**Computed band gap, electron affinity and ionisation energy for single layers**

Using VASP, HSE03 calculations were carried out for 7 single layers. The table holds their calculated band gap, electron affinity and ionisation energy. Before these calculations, the structures were relaxed with rev-vdW-DF2.

| crystal | band gap (eV) | electron affinity (eV) | ionisation energy (eV) |
|---|---|---|---|
| ZrSn2Se6 | 0.77 | 5.55 | 6.320 |
| Sc2Ge2S5 | 1.35 | 4.87 | 6.222 |
| GeBi2Te4 | 1.27 | 4.18 | 5.446 |
| Ge2TeSe | 0.80 | 3.59 | 4.389 |
| Sn2SeS | 1.34 | 3.27 | 4.616 |
| GeSe | 1.44 | 3.27 | 4.709 |
| GeS | 2.16 | 3.12 | 5.284 |

Across the table, the band gap ranged from 0.77 eV for ZrSn2Se6 to 2.16 eV for GeS. In general, the band gap was smaller where the electron affinity was larger. Sc2Ge2S5 (electron affinity 4.87 eV, band gap 1.35 eV) and Ge2TeSe (electron affinity 3.59 eV, band gap 0.80 eV) did not fit: the crystal with the larger electron affinity had the larger band gap. For the 3 entries that contain sulfur, the mean band gap came to 1.62 eV. For the others it came to 1.07 eV.